### Crystals of space group P4mm that contain germanium: lattice parameter c and formation energy

The table below lists the lattice parameter c and formation energy of 7 crystals of space group P4mm that contain germanium, calculated with PBE in SIESTA.

```
crystal   c (Å)  formation energy (eV/atom)
CoNiSiGe   4.86                       −0.24
NiPtSiGe   5.07                       −0.32
NiPdSiGe   5.08                       −0.29
Pt2SiGe    5.09                       −0.42
Pd2SiGe    5.19                       −0.39
YPd3Ge     5.67                       −0.73
Ge3Sb5     6.48                        0.16
```

The lattice parameter c does not appear to follow the formation energy in any clear way across this table. Of the crystals in the table, Ge3Sb5 has the highest formation energy, 0.16 eV/atom, and YPd3Ge the lowest, −0.73 eV/atom. Splitting the table into the 3 crystals that contain palladium and those that do not, we find mean values of the formation energy of −0.47 eV/atom and −0.20 eV/atom respectively.